A table of longitudinal speed of sound, Poisson's ratio and bulk modulus for crystals of three elements

The table below lists the longitudinal speed of sound, Poisson's ratio and bulk modulus of 9 crystals of three elements, all calculated with PBE in VASP.

| crystal | structure | longitudinal speed of sound (km/s) | Poisson's ratio | bulk modulus (GPa) |
|---|---|---|---|---|
| GaBiO3 | P6_3/mmc | 5.072 | 0.36 | 141.0 |
| Ce3ZrO8 | Pm-3m | 6.500 | 0.32 | 187.7 |
| MgHf2O5 | Cmcm | 5.788 | 0.31 | 151.5 |
| ZnGeAs2 | R3m | 4.304 | 0.29 | 56.6 |
| Ta4Si3C | Pm-3m | 5.275 | 0.29 | 183.8 |
| SrCuN | P6_3/mmc | 4.844 | 0.29 | 83.2 |
| In2SbAs | P-4m2 | 3.632 | 0.28 | 42.0 |
| Ba2SeS | P4/mmm | 3.892 | 0.25 | 38.8 |
| BaMg2Sb2 | P-3m1 | 3.986 | 0.23 | 36.3 |

If you sort the crystals by longitudinal speed of sound, the bulk modulus generally climbs along with it, if not at every single step. BaMg2Sb2 goes against this: its longitudinal speed of sound is higher than that of In2SbAs (3.986 km/s against 3.632 km/s), yet its bulk modulus is lower (36.3 GPa against 42.0 GPa). Taking the 3 crystals that contain oxygen on their own, their longitudinal speed of sound averages 5.787 km/s. For the remaining crystals the mean is 4.322 km/s. No crystal here goes above the longitudinal speed of sound of Ce3ZrO8, which is 6.500 km/s, or below that of In2SbAs, which is 3.632 km/s.